## Crystals of space group F-43m that contain oxygen: calculated band gap and lattice parameter a

We used SIESTA 5.4.2 with RPBE to calculate the band gap and lattice parameter a of 7 crystals of space group F-43m that contain oxygen, and the table summarizes what came out.

\begin{tabular}{lrr}
\hline
crystal & band gap (eV) & a (Å) \\
\hline
Sc4ZnCdO8 & 3.020 & 9.0337 \\
ZnAl4CdO8 & 3.112 & 8.4019 \\
ZrSiO4 & 5.281 & 8.3342 \\
BaSrHfTiO6 & 2.366 & 8.2181 \\
KNaNbSbO6 & 1.575 & 8.0856 \\
TiSiO4 & 3.927 & 7.9916 \\
SiGeO4 & 3.570 & 7.8197 \\
\hline
\end{tabular}

Across this set, knowing the lattice parameter a of a crystal says little about its band gap.